## Comparison of point defects in crystals that contain germanium by maximum shift of a host atom and maximum gap near the Fermi level

Below are 12 point defects in crystals that contain germanium with their maximum shift of a host atom and maximum gap near the Fermi level, each calculated in GPAW using PBE.

| crystal | crystal structure | defect | max. shift of a host atom (Å) | max. gap near the Fermi level (eV) |
|---|---|---|---|---|
| Si5Ge | P2/m | Si-on-Ge antisite, cell of 24 atoms | 0.043 | 0.59 |
| Si2Ge | I-4m2 | Ge-on-Si antisite (next to 4 Si), cell of 30 atoms | 0.045 | 0.58 |
| Si5Ge3 | C2/c | Ge-on-Si antisite (site 3 of 3), cell of 32 atoms | 0.045 | 0.58 |
| Si3Ge3N8 | Imm2 | Si-on-Ge antisite (4-fold site), cell of 28 atoms | 0.077 | 1.91 |
| SiGe3O8 | P2/m | Si-on-Ge antisite (site 1 of 2), cell of 48 atoms | 0.088 | 1.80 |
| GeTe | R3m | Ge vacancy, cell of 31 atoms | 0.137 | 0.61 |
| GeSnTeSe | R3m | Sn vacancy, cell of 27 atoms | 0.205 | 0.61 |
| GeSe | – | Ge vacancy, sheet, cell of 35 atoms | 0.221 | 1.14 |
| Si7Ge3 | Cm | Si interstitial, cell of 31 atoms | 0.274 | 0.32 |
| Ge | P4_32_12 | Cu interstitial, cell of 25 atoms | 0.357 | 0.21 |
| ZnCdGe2O6 | R3 | Ge vacancy (site 1 of 2), cell of 39 atoms | 0.532 | 1.22 |
| MgGeP2 | I-42d | Ge vacancy, cell of 31 atoms | 1.705 | 0.90 |

Of all entries, the Cu interstitial in Ge shows the smallest maximum gap near the Fermi level, 0.21 eV, and the Si-on-Ge antisite in Si3Ge3N8 the largest maximum gap near the Fermi level, 1.91 eV. In this set, maximum shifts of a host atom do not follow maximum gaps near the Fermi level in any clear way.